## Computed defect formation energy, gap between filled and empty levels and outward shift of the neighbours for a set of point defects in crystals that contain tellurium

Calculated defect formation energy, gap between filled and empty levels and outward shift of the neighbours are given below for 10 point defects in crystals that contain tellurium. All values were obtained with PBEsol using VASP 6.6.1.

<table>
<tr><th>crystal</th><th>crystal structure</th><th>defect</th><th>defect formation energy (eV)</th><th>gap between filled and empty levels (eV)</th><th>mean outward shift of neighbours (Å)</th></tr>
<tr><td>Cd4Te2SeS</td><td>Pmm2</td><td>Te vacancy, cell of 31 atoms</td><td>2.19</td><td>0.944</td><td>-0.138</td></tr>
<tr><td>MgZn2Cd3Te6</td><td>P3m1</td><td>Te vacancy (site 6 of 6), cell of 35 atoms</td><td>2.80</td><td>0.697</td><td>-0.497</td></tr>
<tr><td>BiSb3Te3S3</td><td>–</td><td>S vacancy (next to 2 Bi and 1 Sb), sheet, cell of 19 atoms</td><td>1.49</td><td>0.533</td><td>-0.079</td></tr>
<tr><td>BiSbTeSe2</td><td>–</td><td>Se vacancy (next to 2 Bi and 1 Sb), sheet, cell of 19 atoms</td><td>1.36</td><td>0.383</td><td>-0.056</td></tr>
<tr><td>Cd2TeS</td><td>R3m</td><td>Te-on-S antisite (site 1 of 2), cell of 32 atoms</td><td>0.45</td><td>0.038</td><td>0.196</td></tr>
<tr><td>Hg2TeSe</td><td>R3m</td><td>Se vacancy, cell of 27 atoms</td><td>1.34</td><td>0.000</td><td>-0.144</td></tr>
<tr><td>Zn3Te2Se</td><td>P3m1</td><td>Te vacancy (site 3 of 4), cell of 35 atoms</td><td>2.97</td><td>0.559</td><td>-0.454</td></tr>
<tr><td>Zn2TeS</td><td>R3m</td><td>S vacancy, cell of 27 atoms</td><td>3.28</td><td>0.849</td><td>0.062</td></tr>
<tr><td>MgHgTe2</td><td>R3m</td><td>Hg-on-Te antisite (next to 1 Hg and 3 Mg), cell of 28 atoms</td><td>2.07</td><td>0.436</td><td>-0.107</td></tr>
<tr><td>Zn2TeSe</td><td>R3m</td><td>Se vacancy, cell of 27 atoms</td><td>3.28</td><td>1.100</td><td>-0.010</td></tr>
</table>

The outward shift of the neighbours is largest for the Te-on-S antisite in Cd2TeS, at 0.196 Å, and smallest for the Te vacancy in MgZn2Cd3Te6, at -0.497 Å. Within this set, the outward shift of the neighbours and the defect formation energy vary largely independently of each other. The 4 crystals that contain sulfur have a mean outward shift of the neighbours of 0.010 Å. For the remainder the mean is -0.211 Å. The energies listed are for neutral defects, and the atoms removed or added are exchanged with the pure elements.